Numerical results for crystals of space group P4mm that contain nitrogen: density, density of states near the Fermi level and lattice parameter a

Listed below are 9 crystals of space group P4mm that contain nitrogen with their density, density of states near the Fermi level and lattice parameter a, calculated in VASP at the r2SCAN level. The mean atomic mass is taken from the formula, not calculated.

```
crystal    density (g/cm³)  DOS within 0.2 eV of the Fermi level (states/eV per atom)  mean atomic mass (u)  a (Å)
TiVCN                 5.56                                                       0.55                    31  2.976
Ba2VPN4               5.66                                                       0.19                    52  3.968
Ba2VBiN4              6.79                                                       0.16                    74  4.063
HfTi2MoN4             8.63                                                       0.48                    53  3.074
HfTi2RuN4             8.77                                                       0.50                    54  3.086
TiTaNb2N4             9.34                                                       0.44                    59  3.060
ZrTaNb2N4             9.66                                                       0.41                    64  3.115
ZrHf2MoN4            10.93                                                       0.41                    75  3.179
Ta3W3N4              16.34                                                       0.27                   115  3.030
```

Across the table, the lattice parameter a mostly decreases as the density of states near the Fermi level increases. The tendency does not hold for HfTi2RuN4 compared with Ta3W3N4. Although the density of states near the Fermi level of HfTi2RuN4 is higher, at 0.50 states/eV per atom against 0.27 states/eV per atom, its lattice parameter a of 3.086 Å is larger than the 3.030 Å of Ta3W3N4. Splitting the table gives 3 crystals that contain vanadium, with a mean lattice parameter a of 3.669 Å. The other crystals average 3.091 Å. Not all of these crystals are necessarily possible to make. Calculations of this type cannot decide that, and some exist only on paper.